## Calculated density, maximum zone-centre phonon frequency without LO shift, transverse speed of sound and elastic constant C12 of crystals of four elements

For 13 crystals of four elements, the density, maximum zone-centre phonon frequency without LO shift, transverse speed of sound and elastic constant C12 were calculated with PET-OMAD-S in UPET. The values are given below.

\begin{tabular}{lrrrr}
\hline
crystal & density (g/cm³) & max. phonon at Γ, no LO shift (cm⁻¹) & transverse speed of sound (km/s) & C12 (GPa) \\
\hline
Cs2GeSnI6 (P4/m) & 4.781 & 117.5 & 1.4 & 18.08 \\
Sr6BiSbN2 (Fm-3m) & 5.376 & 412.3 & 2.9 & 20.45 \\
BaAlSiH (P3m1) & 3.944 & 1212.1 & 3.1 & 33.34 \\
Al2GaBiAs2 (P3m1) & 5.215 & 344.7 & 2.2 & 36.90 \\
Al6SbAs4P (P3m1) & 3.635 & 412.0 & 3.0 & 48.94 \\
Rb2NbBiO6 (Fm-3m) & 6.748 & 767.0 & 3.7 & 56.56 \\
B5SbAs2P2 (R3m) & 4.739 & 775.4 & 4.6 & 67.51 \\
Ba2YTaO6 (Fm-3m) & 7.128 & 805.5 & 3.3 & 68.07 \\
GaInSbP3 (P3m1) & 4.525 & 316.8 & 1.8 & 69.97 \\
AlGa4InN6 (P3m1) & 5.877 & 751.5 & 3.9 & 116.33 \\
HfTiTaN3 (P-3m1) & 11.961 & 593.6 & 3.4 & 158.90 \\
HfTi2TaN4 (P3m1) & 10.509 & 694.3 & 3.7 & 163.19 \\
HfNbCN (P4/mmm) & 10.973 & 594.0 & 3.8 & 223.10 \\
\hline
\end{tabular}

Crystals with a higher transverse speed of sound mostly have a higher maximum zone-centre phonon frequency without LO shift as well. HfNbCN and BaAlSiH run against this. HfNbCN has the higher transverse speed of sound (3.8 km/s against 3.1 km/s), but its maximum zone-centre phonon frequency without LO shift, 594.0 cm⁻¹, is lower than the 1212.1 cm⁻¹ of BaAlSiH. The tendency is also not followed by AlGa4InN6 when compared with Ba2YTaO6. Although a higher transverse speed of sound is recorded for AlGa4InN6 (3.9 km/s, against 3.3 km/s for Ba2YTaO6), its maximum zone-centre phonon frequency without LO shift of 751.5 cm⁻¹ is lower than that of Ba2YTaO6, which is 805.5 cm⁻¹. The maximum zone-centre phonon frequency without LO shift ranges from 117.5 cm⁻¹ for Cs2GeSnI6 to 1212.1 cm⁻¹ for BaAlSiH.